Calculated density of states near the Fermi level and work function of films that contain nickel

The calculations cover 10 films that contain nickel. They were run with r2SCAN in GPAW. The table collects the resulting density of states near the Fermi level and work function. Before these calculations, all structures had been relaxed with PBE.

| crystal | crystal structure | film | DOS within 0.2 eV of the Fermi level (states/eV per atom) | work function (eV) |
|---|---|---|---|---|
| NiRu(101) | – | 8 Å, Ni at the surface | 1.3 | 5.15 |
| CoNiAs2(010) | Pnnm | 12.5 Å | 0.6 | 5.05 |
| NiSi(100) | Pnma | 10.3 Å | 0.4 | 4.92 |
| AlNi(110) | CsCl type | 4.1 Å | 0.7 | 4.85 |
| Ni2RuSi6(100) | I4/mmm | 7.8 Å | 0.4 | 4.84 |
| Al5Ni3Cu2(110) | P4/mmm | 6.2 Å | 0.4 | 4.80 |
| Ni2PtIrSi4(010) | – | 12 Å, Ir at the surface | 0.3 | 4.79 |
| NiAgRu2(101) | – | 8 Å, Ag at the surface | 1.3 | 4.51 |
| Ni2SiGe(010) | Pmc2_1 | 11.5 Å | 0.5 | 4.38 |
| BaNiS2(100) | P4/nmm | 6.6 Å | 0.7 | 3.95 |

Consider the 3 crystals that contain ruthenium. Their density of states near the Fermi level averages 1.0 states/eV per atom. For all other crystals, the average is 0.5 states/eV per atom. The density of states near the Fermi level does not follow the work function in any clear way. Neither rises nor falls with the other.